### Computed bulk modulus, birefringence, effective electron mass and static permittivity for crystals of four elements

The table lists the bulk modulus, birefringence, effective electron mass and static permittivity of 7 crystals of four elements, which we calculate with PBEsol in VASP 6.6.1.

| crystal | structure | bulk modulus (GPa) | birefringence, extraordinary less ordinary index | electron mass (mₑ) | static relative permittivity |
|---|---|---|---|---|---|
| CsKB6H6 | F-43m | 14.91 | 0.00 | 0.9 | 6 |
| Cs2LiAgCl4 | P4mm | 20.30 | −0.03 | 0.4 | 8 |
| CaZnC2O6 | R-3 | 102.74 | −0.23 | 1.0 | 10 |
| MgAl4PbO8 | F-43m | 170.92 | 0.00 | 1.8 | 10 |
| TaNbP2O10 | P4mm | 130.48 | 0.03 | 1.5 | 12 |
| ThHfSi2O8 | I-4m2 | 196.86 | 0.06 | 1.7 | 13 |
| ZnCdGe2O6 | R3 | 156.22 | −0.03 | 0.2 | 15 |

Of all crystals listed, ThHfSi2O8 shows the highest bulk modulus, at 196.86 GPa, while CsKB6H6 shows the lowest, at 14.91 GPa. A higher static permittivity largely goes together with a higher bulk modulus, though not for every pair of crystals. The tendency does not hold for TaNbP2O10 and MgAl4PbO8. With a static permittivity of 12, TaNbP2O10 exceeds MgAl4PbO8 (10) in this respect, but its bulk modulus of 130.48 GPa is lower than that of MgAl4PbO8, which is 170.92 GPa.